The table lists the substitution energy and density of states near the Fermi level of 10 zinc-doped crystals that contain arsenic, calculated with PBEsol in VASP.

<table>
<tr><th>crystal</th><th>crystal structure</th><th>defect</th><th>substitution energy (eV)</th><th>DOS within 0.4 eV of the Fermi level (states/eV per atom)</th></tr>
<tr><td>AlGaBiAs</td><td>R3m</td><td>Zn-doped, cell of 28 atoms</td><td>0.092</td><td>0.1</td></tr>
<tr><td>InB2As2P</td><td>P3m1</td><td>Zn-doped, cell of 24 atoms</td><td>-0.379</td><td>0.1</td></tr>
<tr><td>GaIn2SbAs2</td><td>P3m1</td><td>Zn-doped, cell of 24 atoms</td><td>0.175</td><td>0.1</td></tr>
<tr><td>Ga3Sb2As</td><td>P3m1</td><td>Zn-doped, cell of 24 atoms</td><td>0.253</td><td>0.1</td></tr>
<tr><td>GaPd5As</td><td>P4/mmm</td><td>Zn-doped, cell of 28 atoms</td><td>0.547</td><td>0.2</td></tr>
<tr><td>Cu3AsSe4</td><td>I-42m</td><td>Zn-doped, cell of 32 atoms</td><td>-0.593</td><td>0.4</td></tr>
<tr><td>SrPdPtAs2</td><td>Cmme</td><td>Zn-doped, cell of 30 atoms</td><td>0.688</td><td>0.4</td></tr>
<tr><td>Ti4As3</td><td>I-43d</td><td>Zn-doped, cell of 28 atoms</td><td>1.647</td><td>0.7</td></tr>
<tr><td>MnCrAs</td><td>P4/nmm</td><td>Zn-doped, cell of 24 atoms</td><td>0.618</td><td>0.9</td></tr>
<tr><td>Fe2As</td><td>P4/nmm</td><td>Zn-doped, cell of 24 atoms</td><td>1.114</td><td>1.0</td></tr>
</table>

For most crystals, the higher the density of states near the Fermi level, the higher the substitution energy. The trend does not always hold. Zn-doped Cu3AsSe4 has a higher density of states near the Fermi level than Zn-doped Ga3Sb2As (0.4 states/eV per atom against 0.1 states/eV per atom), yet its substitution energy is lower: -0.593 eV compared with 0.253 eV. No crystal in the table exceeds the substitution energy of Zn-doped Ti4As3, 1.647 eV, and none falls below that of Zn-doped Cu3AsSe4, -0.593 eV.

The energies refer to neutral defects and to atoms taken from or returned to the pure elements.